## Comparison of surface energy and mean nearest-neighbour distance across films that contain aluminium

Listed below are the surface energy and mean nearest-neighbour distance of 13 films that contain aluminium. None of the values is taken from experiment: each was calculated with EAM, with LAMMPS used for the runs.

<table>
<tr><th>crystal</th><th>crystal structure</th><th>film</th><th>surface energy (J/m²)</th><th>mean nearest-neighbour distance (Å)</th></tr>
<tr><td>Al4Ni3(001)</td><td>C2/m</td><td>9.0 Å</td><td>1.6</td><td>2.39</td></tr>
<tr><td>Al2CoNi(110)</td><td>P4/mmm</td><td>6.1 Å</td><td>2.5</td><td>2.43</td></tr>
<tr><td>Al3Ni2(0001)</td><td>P-3m1</td><td>9.7 Å</td><td>1.4</td><td>2.43</td></tr>
<tr><td>AlCoNi(11-20)</td><td>P3m1</td><td>3.9 Å</td><td>2.9</td><td>2.46</td></tr>
<tr><td>Al5Ni2(11-20)</td><td>R-3m</td><td>7.0 Å</td><td>1.4</td><td>2.51</td></tr>
<tr><td>Al2Cu(10-10)</td><td>CdI2 type</td><td>9.8 Å</td><td>1.2</td><td>2.53</td></tr>
<tr><td>Al2Pd(111)</td><td>antifluorite</td><td>17.2 Å</td><td>0.9</td><td>2.58</td></tr>
<tr><td>Al3Cu(010)</td><td>C2/m</td><td>8.4 Å</td><td>1.3</td><td>2.68</td></tr>
<tr><td>AlAg(11-20)</td><td>R-3m</td><td>7.3 Å</td><td>1.1</td><td>2.77</td></tr>
<tr><td>TiAl2(100)</td><td>Cmmm</td><td>9.8 Å</td><td>1.0</td><td>2.81</td></tr>
<tr><td>MgAl2(010)</td><td>Cmmm</td><td>6.3 Å</td><td>0.7</td><td>2.83</td></tr>
<tr><td>MgAl(11-20)</td><td>R-3m</td><td>9.2 Å</td><td>0.7</td><td>2.88</td></tr>
<tr><td>ZrAl(11-20)</td><td>WC type</td><td>6.1 Å</td><td>1.3</td><td>2.95</td></tr>
</table>

For the 5 crystals that contain nickel, the surface energy averages 2.0 J/m². The remaining crystals average 1.0 J/m². On the whole, a higher surface energy is accompanied by a smaller mean nearest-neighbour distance, though some exceptions occur. If ZrAl(11-20) is compared with Al2Pd(111), the tendency is seen to be reversed. The surface energy of ZrAl(11-20) (1.3 J/m²) is higher than that of Al2Pd(111) (0.9 J/m²), whereas its mean nearest-neighbour distance (2.95 Å) is larger than that of Al2Pd(111) (2.58 Å).